The table lists the maximum shift of a host atom and outward shift of the neighbours of 11 point defects in crystals that contain vanadium, which I calculated with PET-OMAD-S in UPET.

| crystal | crystal structure | defect | max. shift of a host atom (Å) | mean outward shift of neighbours (Å) |
|---|---|---|---|---|
| VMoN2 | P-3m1 | N vacancy, cell of 35 atoms | 0.1 | 0.04 |
| Ta2VC3 | I4/mmm | C vacancy (next to 5 Ta and 1 V), cell of 29 atoms | 0.1 | 0.07 |
| V3Mo5 | Im-3m | Mo vacancy (next to 2 Mo and 6 V), cell of 31 atoms | 0.0 | -0.01 |
| TaNb3V2C6 | C2/m | V-on-Nb antisite (site 1 of 2), cell of 36 atoms | 0.1 | -0.05 |
| Ta3V3B4 | P2/m | V vacancy (6-fold site), cell of 29 atoms | 0.1 | 0.07 |
| TaNbVC3 | P3m1 | Ta-on-Nb antisite, cell of 24 atoms | 0.0 | -0.01 |
| V2H | I4_1/amd | V vacancy, cell of 23 atoms | 0.2 | -0.06 |
| TiVC2 | R-3m | C vacancy, cell of 27 atoms | 0.1 | 0.10 |
| V5P3N | P6_3/mcm | V vacancy (8-fold site), cell of 35 atoms | 0.1 | -0.08 |
| TaV4Mo | F-43m | Mo-on-Ta antisite, cell of 24 atoms | 0.0 | -0.01 |
| ZrV2 | cubic Laves | Zr-on-V antisite, cell of 24 atoms | 0.1 | 0.10 |

In this table I see no clear relation between the outward shift of the neighbours and the maximum shift of a host atom.